**Crystals of three elements: density of states near the Fermi level, Fermi velocity and formation energy**

Listed below are 15 crystals of three elements together with their density of states near the Fermi level, Fermi velocity and formation energy. All values were calculated with PBEsol using VASP.

```
crystal     structure  DOS within 0.2 eV of the Fermi level (states/eV per atom)  mean Fermi velocity (×10⁵ m/s)  formation energy (eV/atom)
HfVN2            R-3m                                                      0.462                            4.47                     -1.5546
Ti2CN            R-3m                                                      0.324                            6.12                     -1.4684
ZrTaC            P3m1                                                      0.968                            2.89                     -0.5942
Ir2RuW           Pmm2                                                      0.586                            5.00                     -0.2651
V2CrFe         P4/mmm                                                      0.637                            2.43                     -0.1893
ZnTlPt2        P4/mmm                                                      0.446                            5.34                     -0.1774
Hf2TaC           Imm2                                                      0.738                            2.92                     -0.1355
AlCo2Rh          R-3m                                                      1.307                            2.27                     -0.0697
NiIrSi   half-Heusler                                                      0.810                            3.63                     -0.0179
CoNi2Cu          C2/m                                                      1.067                            2.59                      0.0529
CuPS2            Amm2                                                      0.320                            5.29                      0.0908
ZnAlCd           P4mm                                                      0.286                           10.47                      0.0986
TiCu2Mo          P4mm                                                      1.040                            2.19                      0.0999
InTlAs2        P4/mmm                                                      0.402                            7.93                      0.1051
NiAg2Rh        P4/mmm                                                      1.362                            2.69                      0.3157
```

When the crystals are compared by density of states near the Fermi level, those with the higher values are mostly found to have a lower Fermi velocity. An exception is found for ZrTaC and V2CrFe: the density of states near the Fermi level of ZrTaC is higher (0.968 states/eV per atom against 0.637 states/eV per atom), yet its Fermi velocity is higher (2.89 ×10⁵ m/s against 2.43 ×10⁵ m/s). For NiAg2Rh and TiCu2Mo, too, the tendency does not hold. The density of states near the Fermi level of NiAg2Rh is higher (1.362 states/eV per atom against 1.040 states/eV per atom), but a Fermi velocity of 2.69 ×10⁵ m/s is calculated for NiAg2Rh, which is higher than the 2.19 ×10⁵ m/s obtained for TiCu2Mo. Among the listed crystals, the Fermi velocity is highest for ZnAlCd, at 10.47 ×10⁵ m/s, and lowest for TiCu2Mo, at 2.19 ×10⁵ m/s.